## Table of elastic constant C44 and elastic constant C12 for crystals of the Cu3Au type

This table collects calculated elastic constant C44 and elastic constant C12 for 6 crystals of the Cu3Au type, obtained with EAM in LAMMPS. The mean atomic mass is given by the composition and needs no calculation.

| crystal | C44 (GPa) | mean atomic mass (u) | C12 (GPa) |
|---|---|---|---|
| TaCo3 | 115 | 89.44 | 193 |
| Co3Pd | 91 | 70.80 | 154 |
| AuPt3 | 58 | 195.55 | 230 |
| FeNi3 | 117 | 57.98 | 138 |
| Ag3Au | 52 | 130.15 | 101 |
| MgAu3 | 45 | 153.80 | 121 |

Of all entries, FeNi3 has the highest elastic constant C44 (117 GPa) and MgAu3 the lowest elastic constant C44 (45 GPa). In general, the elastic constant C44 is lower where the mean atomic mass is higher.

Compared with Co3Pd, TaCo3 goes against the tendency. Its mean atomic mass is higher (89.44 u against 70.80 u), but its elastic constant C44 is higher (115 GPa against 91 GPa). The 3 crystals that contain gold have a mean elastic constant C44 of 52 GPa. The others have a mean elastic constant C44 of 108 GPa.